For this report, the maximum atomic spin moment and distance to the site's neighbours of 11 point defects in crystals that contain bromine were calculated with rev-vdW-DF2 using VASP 6.6.1, and the results are collected in the following table.

| crystal | crystal structure | defect | max. spin moment of an atom (μB) | mean distance to neighbours (Å) |
|---|---|---|---|---|
| BiSBr | Pnma | Se-doped, cell of 24 atoms | 0.419 | 2.943 |
| BiBr3 | C2/m | Sn-doped, cell of 32 atoms | 0.254 | 2.821 |
| FeBr2 | CdI2 type | 11.1% Ag | 3.502 | 2.774 |
| CrGaS2Br2 | Pmm2 | 16.7% Hg | 2.802 | 2.715 |
| NbBr4 | C2/m | 4.17% Te | 0.642 | 2.705 |
| TiBr3 | R-3 | 25% Mn | 4.270 | 2.624 |
| Bi2BrClO2 | P4mm | Pb-doped, cell of 24 atoms | 0.170 | 2.411 |
| NbMnBr6 | P-31m | 16.7% S | 4.111 | 2.337 |
| CrAsBr | P3m1 | S-doped, cell of 27 atoms | 2.565 | 2.274 |
| BeBr2 | Ibam | 5% Se | 0.475 | 2.204 |
| BrF3 | Cmc2_1 | 12.5% Te | 0.357 | 1.892 |

The distance to the site's neighbours does not follow the maximum atomic spin moment in any obvious pattern across this set of crystals.